For each of 9 crystals of the CdI2 type, the table gives the formation energy and lattice parameter a as calculated with r2SCAN in the unnamed code.

| crystal | formation energy (eV/atom) | a (Å) |
|---|---|---|
| CuSn2 | 0.1924 | 3.6362 |
| W2Mo | −0.0003 | 4.4726 |
| AuPd2 | −0.0381 | 2.8194 |
| TaW2 | −0.0830 | 4.5265 |
| Al2Cu | −0.0992 | 2.8222 |
| TaRe2 | −0.1034 | 4.4342 |
| LiIn2 | −0.1927 | 3.3083 |
| RhTe2 | −0.4343 | 3.9344 |
| Ti2O | −1.9912 | 2.9530 |

Within this set of crystals, the lattice parameter a cannot be read off from the formation energy.